**Films with (100) faces and their calculated band gap and electron affinity**

For 8 films with (100) faces, we calculated the band gap and electron affinity with vdW-DF-cx, using SIESTA. The results are collected in the table below. The calculations start from structures that had been relaxed with PBE.

| crystal | crystal structure | film | band gap (eV) | electron affinity (eV) |
|---|---|---|---|---|
| BaClF(100) | P4/nmm | 6.6 Å | 5.4 | 0.369 |
| HfO2(100) | P4_2/nmc | 19.7 Å | 3.8 | 1.929 |
| KMgSb(100) | P4/nmm | 9.7 Å | 1.1 | 2.179 |
| SiGe(100) | Pmma | 4.0 Å, H-capped | 2.2 | 2.850 |
| Al4InSb5(100) | Imm2 | 8.9 Å | 0.9 | 3.874 |
| Pb5Te4Se(100) | C2/m | 19.8 Å | 0.8 | 3.973 |
| In4SeS5(100) | C2 | 14.6 Å | 0.5 | 5.412 |
| GeSnO4(100) | Cmmm | 13.1 Å | 0.6 | 7.333 |

Among these crystals, GeSnO4(100) has the largest electron affinity, 7.333 eV, and BaClF(100) the smallest, 0.369 eV. In general, the band gap is smaller where the electron affinity is larger, with some exceptions. SiGe(100) runs against this trend. Its electron affinity is larger than that of KMgSb(100) (2.850 eV against 2.179 eV), yet its band gap is larger (2.2 eV against 1.1 eV).